Outward shift of the neighbours, maximum shift of a host atom and defect formation energy of boron vacancies

Listed below are 6 boron vacancies. Their outward shift of the neighbours, maximum shift of a host atom and defect formation energy were calculated in the unnamed plane-wave code with r2SCAN+rVV10.

```
crystal,crystal structure,defect,mean outward shift of neighbours (Å),max. shift of a host atom (Å),defect formation energy (eV)
BN,R3m,"B vacancy, cell of 49 atoms",0.067,0.069,7.62
Mg3BN3,P4/mmm,"B vacancy, cell of 55 atoms",0.283,0.283,5.31
BP,P6_3/mmc,"B vacancy, cell of 47 atoms",-0.063,0.063,4.20
B6PN5,P31m,"B vacancy (next to 3 N), cell of 35 atoms",0.317,0.454,3.94
LaIr3B2,P6/mmm,"B vacancy, cell of 35 atoms",0.077,0.141,0.90
Mg6Zn2BN,P4/mmm,"B vacancy, cell of 39 atoms",-0.026,0.137,-1.86
```

Crystals with a larger maximum shift of a host atom mostly have a larger outward shift of the neighbours. Against the trend, the B vacancy in Mg6Zn2BN has a larger maximum shift of a host atom than the B vacancy in BN, 0.137 Å against 0.069 Å, while its outward shift of the neighbours of -0.026 Å is smaller than the 0.067 Å of the B vacancy in BN. Maximum shift of a host atom ranges from 0.063 Å for the B vacancy in BP to 0.454 Å for the B vacancy in B6PN5. Defect energies are for neutral defects, with atoms exchanged with the pure elements.